The table below lists the volume per atom, basal-plane product of resistivity and mean free path and formation energy of 6 crystals that contain antimony. All values were calculated with PBEsol in GPAW.

| crystal | structure | volume per atom (Å³) | basal-plane product of resistivity and mean free path (×10⁻¹⁶ Ω m²) | formation energy (eV/atom) |
|---|---|---|---|---|
| TaSiSb | P4/nmm | 17.9 | 34.572 | −0.39 |
| NiAuSnSb | P3m1 | 19.5 | 9.881 | −0.25 |
| InCuAuSb | P3m1 | 20.3 | 10.778 | −0.13 |
| InAuPdSb | P3m1 | 20.9 | 11.980 | −0.34 |
| InAgAuSb | P3m1 | 22.4 | 11.504 | −0.10 |
| BaPtSb | P-6m2 | 28.9 | 12.877 | −0.92 |

Of all the crystals in the table, TaSiSb had the largest basal-plane product of resistivity and mean free path (34.572 ×10⁻¹⁶ Ω m²), and NiAuSnSb had the smallest basal-plane product of resistivity and mean free path (9.881 ×10⁻¹⁶ Ω m²). I found that a higher formation energy usually went together with a smaller basal-plane product of resistivity and mean free path. InAgAuSb and NiAuSnSb went against this. With −0.10 eV/atom, InAgAuSb had a higher formation energy than NiAuSnSb, which had −0.25 eV/atom. Even so, the basal-plane product of resistivity and mean free path of InAgAuSb, 11.504 ×10⁻¹⁶ Ω m², was larger than that of NiAuSnSb, 9.881 ×10⁻¹⁶ Ω m².